# Table of density of states near the Fermi level and lattice parameter a for crystals of space group I4/mmm that contain aluminium

For 8 crystals of space group I4/mmm that contain aluminium, we calculated the density of states near the Fermi level and lattice parameter a with PW91, using SIESTA, and gathered the results in the table. Unlike the other properties, the mean atomic mass needs no calculation beyond simple arithmetic, since it comes straight from the formula.

| crystal | DOS within 0.2 eV of the Fermi level (states/eV per atom) | mean atomic mass (u) | a (Å) |
|---|---|---|---|
| SrAl4 | 0.25 | 39 | 4.472 |
| Al2CoRu | 0.54 | 53 | 4.152 |
| TaAl3 | 0.16 | 65 | 3.863 |
| NbAl3 | 0.13 | 43 | 3.857 |
| TiAl3 | 0.44 | 32 | 3.853 |
| VAl3 | 0.21 | 33 | 3.777 |
| Al2Pt | 0.24 | 83 | 3.420 |
| Al2Ni | 0.25 | 38 | 3.182 |

Of all the crystals here, SrAl4 has the largest lattice parameter a (4.472 Å) and Al2Ni the smallest (3.182 Å). There is no clear trend linking mean atomic mass and lattice parameter a among these crystals.